I computed the band gap and mean nearest-neighbour distance for 8 sheets that contain germanium with r2SCAN, using VASP, and collect the results in the following table.

\begin{tabular}{lrr}
\hline
crystal & band gap (eV) & mean nearest-neighbour distance (Å) \\
\hline
GeSnSe4 & 0.510 & 2.6030 \\
GeSn2Te5Se & 0.000 & 2.8056 \\
GeSnO4 & 3.554 & 1.9549 \\
GaGe2SbS5 & 0.607 & 2.5941 \\
GeSnS4 & 1.300 & 2.4526 \\
GeSb2S4 & 0.309 & 2.6416 \\
GeSn3TeSe2S & 1.450 & 2.6395 \\
GeSnTe4 & 0.000 & 2.8552 \\
\hline
\end{tabular}

Among these crystals, the mean nearest-neighbour distance of GeSnTe4 is largest, at 2.8552 Å, while that of GeSnO4 is smallest, at 1.9549 Å. Crystals with a larger mean nearest-neighbour distance mostly have a smaller band gap. I note an exception in GeSn3TeSe2S and GaGe2SbS5: GeSn3TeSe2S has the larger mean nearest-neighbour distance (2.6395 Å, against 2.5941 Å for GaGe2SbS5), while its band gap of 1.450 eV is larger than the 0.607 eV of GaGe2SbS5.